This page collects calculated values of density of states near the Fermi level and defect formation energy for 10 point defects in crystals that contain oxygen. All calculations were carried out in VASP with PBEsol.

| crystal | crystal structure | defect | DOS within 0.4 eV of the Fermi level (states/eV per atom) | defect formation energy (eV) |
|---|---|---|---|---|
| ZrHfTa2O8 | Pm | O interstitial, cell of 25 atoms | 0.30 | −2.54 |
| Nb2CO | R-3m | N interstitial, cell of 29 atoms | 0.32 | −0.33 |
| MoO3 | ReO3 type | Cu interstitial, cell of 33 atoms | 0.26 | 0.31 |
| Ag3O4 | P2_1/c | O interstitial, cell of 29 atoms | 0.37 | 1.14 |
| TaNb3O8 | Cmmm | Nb vacancy (site 1 of 2), cell of 23 atoms | 0.21 | 1.65 |
| Ti2O | CdI2 type | Ti vacancy, cell of 26 atoms | 0.59 | 2.92 |
| Ir3SnO8 | P2/m | N interstitial, cell of 25 atoms | 0.35 | 3.97 |
| RuWO4 | P-42_1m | O vacancy (next to 1 Ru and 2 W), cell of 23 atoms | 0.28 | 4.74 |
| BaSrNb2O6 | P4/mmm | O vacancy (site 2 of 2), cell of 29 atoms | 0.31 | 6.49 |
| TaCrO4 | Cmmm | Ta vacancy, cell of 23 atoms | 0.32 | 8.35 |

The density of states near the Fermi level and the defect formation energy appear to be unrelated for the crystals considered here. Among the crystals listed, the Ta vacancy in TaCrO4 has the highest defect formation energy, at 8.35 eV, while the O interstitial in ZrHfTa2O8 has the lowest, at −2.54 eV.

The energies listed are those of neutral defects, taking the pure elements as the source and sink of the exchanged atoms.